For 6 sheets that contain tellurium, the minimum direct gap and effective electron mass were calculated with optB88-vdW using CP2K. The results are given below. The calculations used structures previously relaxed with PBE+D3(BJ).

| crystal | form | minimum direct gap (eV) | electron mass (mₑ) |
|---|---|---|---|
| BiSbTe2Se | single layer | 1.21 | 0.1 |
| Bi2Sb2Te4SeS | 2 layers | 0.48 | 0.1 |
| Ga2TeSe | single layer | 1.22 | 0.2 |
| GaInTeSe | 2 layers | 0.91 | 0.2 |
| WMoTeSe3 | single layer | 1.37 | 0.5 |
| CdMoTeO6 | 2 layers | 3.18 | 1.1 |

The minimum direct gap is mostly larger where the effective electron mass is larger, though not in every case. The tendency does not hold for GaInTeSe and BiSbTe2Se. Although GaInTeSe has the larger effective electron mass, 0.2 mₑ compared with 0.1 mₑ, its minimum direct gap of 0.91 eV is smaller than the 1.21 eV of BiSbTe2Se.